Here we look at 14 films that contain tantalum. Their mean nearest-neighbour distance, surface energy, work function and density of states near the Fermi level were calculated in VASP with PBEsol, and the table below shows the results.

```
crystal         crystal structure    film  mean nearest-neighbour distance (Å)  surface energy (J/m²)  work function (eV)  DOS within 0.2 eV of the Fermi level (states/eV per atom)
TaWC(11-20)                  P3m1   4.6 Å                               2.0747                    3.7               3.883                                                        0.8
HfTa2C3(010)                 Immm   6.7 Å                               2.1760                    1.8               3.415                                                        0.2
TaNbN(11-20)                 P3m1   4.7 Å                               2.0573                    2.9               3.584                                                        0.8
TaAlCo2(110)               P4/mmm   3.9 Å                               2.4538                    2.4               4.408                                                        1.0
TaNbAsP(100)                 Imm2   5.0 Å                               2.4743                    2.7               4.708                                                        0.7
TaW(010)                     Cmmm   6.9 Å                               2.7334                    3.1               4.899                                                        0.9
TaVRu2(110)                P4/mmm   4.1 Å                               2.5114                    2.8               4.561                                                        1.3
TaAlOs2(110)              Heusler   4.4 Å                               2.5453                    2.9               4.732                                                        0.9
Ta2NbC3(10-10)              P-3m1  10.9 Å                               2.1137                    3.7               4.255                                                        0.4
TaNb2C3(001)               I4/mmm  20.0 Å                               2.1812                    1.7               3.692                                                        0.3
TiTaC(11-20)                 P3m1   7.6 Å                               2.0687                    3.2               3.436                                                        0.8
Ta2VC3(110)                I4/mmm   4.4 Å                               2.0812                    1.9               3.549                                                        0.4
ScTaN2(11-20)            P6_3/mmc   4.6 Å                               2.0227                    3.1               3.439                                                        0.6
HfTaC2(110)                P4/mmm  11.3 Å                               2.1909                    1.8               3.521                                                        0.3
```

There is a general tendency in the table for the work function to increase as the mean nearest-neighbour distance increases. You can see an exception in HfTa2C3(010) and TaNbN(11-20): HfTa2C3(010) has the larger mean nearest-neighbour distance of the two, 2.1760 Å compared with 2.0573 Å, and still its work function (3.415 eV) is smaller than that of TaNbN(11-20) (3.584 eV). Another counterexample is found in HfTaC2(110) and TaWC(11-20), since HfTaC2(110) has the larger mean nearest-neighbour distance of the two (2.1909 Å, compared with 2.0747 Å for TaWC(11-20)) and yet its work function, 3.521 eV, is smaller than the 3.883 eV of TaWC(11-20). The mean nearest-neighbour distance ranges from 2.0227 Å for ScTaN2(11-20) up to 2.7334 Å for TaW(010).